Computed density and volume per atom for crystals of space group Pm-3n

For 10 crystals of space group Pm-3n, the table lists density and volume per atom. These are calculated values, obtained with PBE in the unnamed plane-wave code. I worked out the mean atomic mass from each formula, so it isn't a product of the calculations.

| crystal | density (g/cm³) | mean atomic mass (u) | volume per atom (Å³) |
|---|---|---|---|
| BN | 2.8 | 12.4 | 7.3 |
| Br | 5.0 | 79.9 | 26.5 |
| AlN | 2.6 | 20.5 | 12.9 |
| Ga | 6.0 | 69.7 | 19.4 |
| Pd | 11.2 | 106.4 | 15.8 |
| ZnS | 3.2 | 48.7 | 25.1 |
| I | 5.9 | 126.9 | 35.7 |
| GaN | 4.8 | 41.9 | 14.4 |
| Ru | 11.8 | 101.1 | 14.2 |
| TlBr3 | 6.3 | 111.0 | 29.2 |

On the whole, crystals with a larger volume per atom also have a higher mean atomic mass, though not without exceptions. Take ZnS and Ru, which do not fit: the volume per atom of ZnS is larger (25.1 Å³, against 14.2 Å³ for Ru), whilst its mean atomic mass is lower (48.7 u, against 101.1 u).

The volume per atom ranges from 7.3 Å³ for BN up to 35.7 Å³ for I. The mean volume per atom is 11.5 Å³ for the 3 crystals that contain nitrogen and 23.7 Å³ for all the others.